**Calculated values of mean nearest-neighbour distance and net spin moment per atom across crystals of space group Pmmm**

For 17 crystals of space group Pmmm, we calculated the mean nearest-neighbour distance and net spin moment per atom with PBEsol, using Quantum ESPRESSO, and the results are collected in the table below.

```
crystal        mean nearest-neighbour distance (Å)  net moment per atom (μB)
CoNiPd2                                      2.600                      0.84
Ti2CoCu2Pt2Ru                                2.579                      0.01
MnFe3Ni2Pt2                                  2.539                      1.73
Ta2NbVSe8                                    2.500                      0.09
Al4CoNi2Ru                                   2.490                      0.02
Fe2CoNi                                      2.472                      1.81
CoNi2Mo                                      2.432                      0.00
CoNi2W                                       2.432                      0.00
Co2NiPt                                      2.429                      1.18
MnCoNi2                                      2.421                      0.00
Zr5CrN6                                      2.218                      0.21
Hf3VN4                                       2.189                      0.18
SrCaMn2O5                                    2.031                      0.76
Cr3TlB4                                      2.011                      0.10
Mn3Co3Ni2N2                                  1.989                      1.16
SrCaCo2O5                                    1.983                      0.56
TiNbV2O8                                     1.950                      0.23
```

The largest mean nearest-neighbour distance in the table belongs to CoNiPd2 (2.600 Å), and the smallest belongs to TiNbV2O8 (1.950 Å). The mean nearest-neighbour distance does not follow the net spin moment per atom in any evident way across this set.